**Calculated degree of spin polarisation near the Fermi level, density of states near the Fermi level and lattice parameter a of crystals of space group P4mm**

Using the unnamed code at the r2SCAN level, we obtain the degree of spin polarisation near the Fermi level, density of states near the Fermi level and lattice parameter a of 13 crystals of space group P4mm, listed in the table.

| crystal | degree of spin polarisation (%) | DOS within 0.2 eV of the Fermi level (states/eV per atom) | a (Å) |
|---|---|---|---|
| Mn2Ni3Pt3 | 26 | 0.5 | 3.7970 |
| Sc2V2SiGe | 27 | 0.5 | 3.7392 |
| Fe5Co2Ni2Pt | 59 | 0.7 | 2.7267 |
| CoNi4Pd2Pt | 62 | 0.8 | 3.7542 |
| FeNi4Pd2Pt | 68 | 0.9 | 3.7212 |
| Fe2Co3Ag3 | 64 | 0.6 | 3.9427 |
| TiCuAgW | 4 | 0.5 | 2.7185 |
| Fe2Co3Cu3 | 53 | 0.5 | 3.5377 |
| Fe2Co3Au3 | 62 | 0.6 | 3.9535 |
| Mn3Co3Pt2 | 39 | 0.5 | 3.8576 |
| MnNi4Pd2Pt | 66 | 1.0 | 3.7278 |
| Mn2Pt3Ir3B2 | 10 | 0.4 | 4.1316 |
| Ni2Ru2SiGe | 41 | 0.5 | 3.5251 |

Among the crystals, FeNi4Pd2Pt reaches the highest degree of spin polarisation near the Fermi level with 68 %, while TiCuAgW shows the lowest degree of spin polarisation near the Fermi level with 4 %. In most cases a higher density of states near the Fermi level comes with a higher degree of spin polarisation near the Fermi level. A comparison of Fe5Co2Ni2Pt and Fe2Co3Ag3 runs against this tendency. Fe5Co2Ni2Pt has the higher density of states near the Fermi level of the two (0.7 states/eV per atom against 0.6 states/eV per atom), while its degree of spin polarisation near the Fermi level (59 %) is lower than that of Fe2Co3Ag3 (64 %). Averaging over the 3 crystals that contain palladium, we obtain a degree of spin polarisation near the Fermi level of 65 %. The remaining crystals average 38 %. The series Fe2Co3Cu3 53 %, Fe2Co3Ag3 64 %, Fe2Co3Au3 62 % replaces one element by its heavier group neighbours, and the degree of spin polarisation near the Fermi level goes up and down along the way.

Calculations of this kind leave open whether each crystal can actually be made, and some of the crystals exist only on paper.